### Calculated volume per atom, maximum atomic spin moment and density of crystals of space group R-3m

The table below lists the volume per atom, maximum atomic spin moment and density of 8 crystals of space group R-3m, as I calculated them with PBEsol in VASP 6.6.1.

| crystal | volume per atom (Å³) | max. spin moment of an atom (μB) | density (g/cm³) |
|---|---|---|---|
| Co2Ni2Pd | 11.401 | 1.76 | 9.953 |
| CoNi3Pd4 | 12.724 | 1.98 | 10.778 |
| MnFe3 | 10.724 | 2.02 | 8.612 |
| K4CuP2 | 32.410 | 0.15 | 2.063 |
| FeCo3 | 10.561 | 2.23 | 9.145 |
| Cu5Ru | 12.737 | 0.59 | 9.100 |
| Co2NiCu | 10.605 | 1.57 | 9.399 |
| FeRu | 12.118 | 1.66 | 10.751 |

Of the crystals listed, FeCo3 has the largest maximum atomic spin moment (2.23 μB) and K4CuP2 the smallest maximum atomic spin moment (0.15 μB). As a rule, the maximum atomic spin moment falls as the volume per atom rises in this table, though not in every case. One deviation concerns CoNi3Pd4 and Co2NiCu: with 12.724 Å³ against 10.605 Å³, CoNi3Pd4 has the larger volume per atom, yet its maximum atomic spin moment, 1.98 μB, is larger than the 1.57 μB of Co2NiCu. Separating out the 3 crystals that contain copper gives a mean maximum atomic spin moment of 0.77 μB for them and 1.93 μB for the rest. In volume per atom, CoNi3Pd4 and Cu5Ru are almost equal, at 12.724 Å³ and 12.737 Å³. In maximum atomic spin moment they are not, at 1.98 μB and 0.59 μB.